## Crystals that contain oxygen: densities of states near the Fermi level

The table lists the densities of states near the Fermi level of 13 crystals that contain oxygen, calculated with r2SCAN+rVV10 in VASP. The structures were not relaxed with the method used here but were obtained earlier with r2SCAN+D3(BJ). The mean atomic mass follows from the formula of each crystal and therefore does not depend on the calculations.

```
crystal,structure,mean atomic mass (u),DOS within 0.2 eV of the Fermi level (states/eV per atom)
CuSnO2,P4mm,54,0.3
CuO2,rutile,32,0.7
CuO2,Cmcm,32,1.0
TiClO,Pmmn,33,0.5
HfZnGa2O6,P-6m2,48,0.1
ZnGa2GeO6,P-6m2,37,0.1
Hg2GeSnO5,P3m1,75,0.2
CuO2,I4_1/amd,32,0.7
CuO2,R-3m,32,0.9
Cu2GeSnO6,Pmm2,41,0.5
CoO2,CdI2 type,30,0.7
TiBrO,Pmmn,48,0.5
SnO,P4/nmm,67,0.0
```

Sorted by mean atomic mass, the crystals fall roughly into the reverse order by density of states near the Fermi level. A higher mean atomic mass usually comes with a lower density of states near the Fermi level. Compare CuSnO2 (mean atomic mass 54 u, density of states near the Fermi level 0.3 states/eV per atom) with ZnGa2GeO6 (mean atomic mass 37 u, density of states near the Fermi level 0.1 states/eV per atom). The mean atomic mass is higher for CuSnO2, but the density of states near the Fermi level is higher, contrary to the tendency. No crystal in the table exceeds the density of states near the Fermi level of CuO2 (Cmcm), which is 1.0 states/eV per atom, and none falls below that of SnO, which is 0.0 states/eV per atom. Of the crystals in the table, 6 contain copper. Their mean density of states near the Fermi level is 0.7 states/eV per atom, against 0.3 states/eV per atom for the remaining crystals.